# Density, mean nearest-neighbour distance and formation energy computed for a set of crystals of two elements

The table lists the density, mean nearest-neighbour distance and formation energy of 9 crystals of two elements, calculated with PET-OMAD-S+D3(BJ) in UPET 0.3.1. The mean atomic mass followed from the formula and was not part of the calculated results.

<table>
<tr><th>crystal</th><th>structure</th><th>density (g/cm³)</th><th>mean nearest-neighbour distance (Å)</th><th>formation energy (eV/atom)</th><th>mean atomic mass (u)</th></tr>
<tr><td>WSe2</td><td>P6_3/mmc</td><td>10.047</td><td>2.511</td><td>−0.5731</td><td>113.9</td></tr>
<tr><td>Sn3N4</td><td>I-43d</td><td>6.849</td><td>2.050</td><td>0.1011</td><td>58.9</td></tr>
<tr><td>ZnSe</td><td>wurtzite</td><td>5.530</td><td>2.414</td><td>−0.5993</td><td>72.2</td></tr>
<tr><td>MgSe</td><td>NiAs type</td><td>4.403</td><td>2.691</td><td>−1.2923</td><td>51.6</td></tr>
<tr><td>ZnS</td><td>wurtzite</td><td>4.330</td><td>2.297</td><td>−0.8713</td><td>48.7</td></tr>
<tr><td>SiC</td><td>zinc blende</td><td>3.276</td><td>1.876</td><td>−0.3150</td><td>20.0</td></tr>
<tr><td>SiC</td><td>P3m1</td><td>3.274</td><td>1.875</td><td>−0.3119</td><td>20.0</td></tr>
<tr><td>Al4C3</td><td>R-3m</td><td>3.037</td><td>1.953</td><td>−0.0946</td><td>20.6</td></tr>
<tr><td>BeS</td><td>P4_2/mnm</td><td>2.364</td><td>2.060</td><td>−1.1192</td><td>20.5</td></tr>
</table>

Crystals with a higher formation energy mostly had a smaller mean nearest-neighbour distance. WSe2 and BeS did not follow this tendency. WSe2 had the higher formation energy of the two (−0.5731 eV/atom against −1.1192 eV/atom), but its mean nearest-neighbour distance of 2.511 Å was larger than the 2.060 Å of BeS. The calculated formation energy was highest for Sn3N4 (0.1011 eV/atom) and lowest for MgSe (−1.2923 eV/atom).